This page gives calculated band gaps for 7 crystals of space group Cm. The calculations were done in the unnamed code at the HISS level. The structures used here come from an earlier relaxation with r2SCAN+D3(BJ). The mean atomic mass in the table comes straight from the formula, not from the calculations.

| crystal | band gap (eV) | mean atomic mass (u) |
|---|---|---|
| Ga4SeS3 | 2.498 | 56.76 |
| Ga2SeS | 2.362 | 62.62 |
| Ga4Se3S | 2.233 | 68.48 |
| Zr3TiSe4S4 | 1.320 | 63.81 |
| ZrTiSe2S2 | 1.024 | 60.19 |
| ZrTi3Se4S4 | 0.731 | 56.58 |
| BiSbTeSe2 | 0.704 | 123.26 |

Of all crystals in the table, Ga4SeS3 has the largest band gap (2.498 eV) and BiSbTeSe2 the smallest band gap (0.704 eV). There is no clear pattern linking the band gap to the mean atomic mass in this table. If we split the table, the 3 crystals that contain gallium average 2.364 eV in band gap, and the remaining ones 0.945 eV.